Here are 10 crystals that contain aluminium, each with its band gap and shear modulus as calculated using PW91 in VASP 6.6.1.

| crystal | structure | band gap (eV) | shear modulus (GPa) |
|---|---|---|---|
| AlB2As3 | I-4m2 | 0.655 | 75 |
| Nb6AlIr | Pm-3 | 0.000 | 87 |
| AlFe | CsCl type | 0.000 | 100 |
| AlRu | CsCl type | 0.000 | 105 |
| AlCo | CsCl type | 0.000 | 108 |
| AlN | zinc blende | 3.341 | 122 |
| AlN | wurtzite | 4.097 | 122 |
| AlN | P6_3/mmc | 3.308 | 123 |
| AlN | NiAs type | 4.784 | 176 |
| AlB2N3 | I-4m2 | 3.252 | 222 |

Of all the crystals here, AlB2N3 has the highest shear modulus, at 222 GPa, and AlB2As3 the lowest shear modulus, at 75 GPa. On the whole, crystals with a higher shear modulus also have a larger band gap, though the rule is not strict.

The comparison of AlB2N3 with AlN (wurtzite) goes against the trend. With 222 GPa to 122 GPa, AlB2N3 has the higher shear modulus, but with 3.252 eV to 4.097 eV, its band gap is the smaller of the two. AlRu and AlB2As3 break the pattern too: AlRu has the higher shear modulus (105 GPa against 75 GPa), yet its band gap, at 0.000 eV, is smaller than that of AlB2As3 (0.655 eV). Band gaps calculated with PW91 are usually smaller than measured ones.